The table lists the mean nearest-neighbour distance and elastic constant C12 of 8 crystals of two elements, calculated with PBE in VASP. The calculations do not produce the mean atomic mass. It comes directly from the chemical formula.

| crystal | structure | mean nearest-neighbour distance (Å) | mean atomic mass (u) | C12 (GPa) |
|---|---|---|---|---|
| YB6 | Pm-3m | 1.83 | 22 | 29.33 |
| CeMg | CsCl type | 3.33 | 82 | 30.49 |
| Ta4C | Pm-3m | 2.34 | 147 | 208.97 |
| CoCu | WC type | 2.50 | 61 | 151.38 |
| SnO2 | P3_221 | 1.97 | 50 | 11.51 |
| NbAs | I4_1md | 2.63 | 84 | 140.71 |
| CeB6 | Pm-3m | 1.83 | 29 | 15.13 |
| Nb2Mn | P-3m1 | 2.68 | 80 | 153.72 |

Crystals with a higher elastic constant C12 mostly have a higher mean atomic mass as well. Counter to this tendency, the mean atomic mass of YB6 (22 u) is lower than that of SnO2 (50 u), even though the elastic constant C12 of YB6 is higher (29.33 GPa vs 11.51 GPa). A further exception is CoCu. Compared with CeMg, it shows a higher elastic constant C12 (151.38 GPa versus 30.49 GPa) but a mean atomic mass that is lower (61 u versus 82 u). The highest elastic constant C12 belongs to Ta4C (208.97 GPa), the lowest to SnO2 (11.51 GPa).